### Calculated volume per atom and formation energy of crystals of space group Pm

Listed here are 8 crystals of space group Pm with their volume per atom and formation energy. The values were calculated with r2SCAN, using the unnamed plane-wave code. The mean atomic mass requires no calculation beyond the formula itself.

```
crystal        volume per atom (Å³)  formation energy (eV/atom)  mean atomic mass (u)
ZnSnN2                         13.6                      0.0134                    53
Nb3Ni3Si2GeSn                  15.6                     -0.3434                    70
Ti2PtMoSi4                     14.9                     -0.4835                    62
TaNi6Ir2Si3                    12.0                     -0.4509                    83
Y7ScO12                        12.6                     -3.7517                    43
SiGe5N8                        12.0                     -0.3397                    36
Li2YSbTe3Se                    27.8                     -1.1051                    86
In3SbAs2                       30.7                     -0.3225                   103
```

On the whole, the mean atomic mass is higher where the volume per atom is larger. Compared with TaNi6Ir2Si3, ZnSnN2 has the larger volume per atom (13.6 Å³ against 12.0 Å³) and yet the lower mean atomic mass (53 u against 83 u).